**Data set of crystals of two elements: volume per atom, elastic constant C11 and Young's modulus**

The volume per atom, elastic constant C11 and Young's modulus listed here for 9 crystals of two elements are calculated values. We obtained them with r2SCAN in the unnamed code.

<table>
<tr><th>crystal</th><th>structure</th><th>volume per atom (Å³)</th><th>C11 (GPa)</th><th>Young's modulus (GPa)</th></tr>
<tr><td>MoB</td><td>I4_1/amd</td><td>10.291</td><td>586.5</td><td>537</td></tr>
<tr><td>SnN</td><td>rock salt</td><td>14.294</td><td>206.4</td><td>143</td></tr>
<tr><td>Si3C</td><td>P-4m2</td><td>14.701</td><td>227.5</td><td>229</td></tr>
<tr><td>TaPt3</td><td>Cu3Au type</td><td>15.653</td><td>386.7</td><td>203</td></tr>
<tr><td>PdSe2</td><td>Pa-3</td><td>20.210</td><td>100.0</td><td>44</td></tr>
<tr><td>NbPb2</td><td>P6_222</td><td>23.152</td><td>148.9</td><td>127</td></tr>
<tr><td>NaHg2</td><td>P6/mmm</td><td>24.226</td><td>57.1</td><td>32</td></tr>
<tr><td>CuTe</td><td>zinc blende</td><td>24.896</td><td>67.4</td><td>24</td></tr>
<tr><td>CdTe</td><td>P3_221</td><td>31.442</td><td>65.5</td><td>48</td></tr>
</table>

The highest elastic constant C11 here is that of MoB, 586.5 GPa, and the lowest is that of NaHg2, 57.1 GPa. Across the table, a higher Young's modulus tends to go with a higher elastic constant C11. Si3C and TaPt3 are an example where the tendency fails: the Young's modulus of Si3C is higher (229 GPa against 203 GPa), and still its elastic constant C11, 227.5 GPa, is lower than the 386.7 GPa found for TaPt3.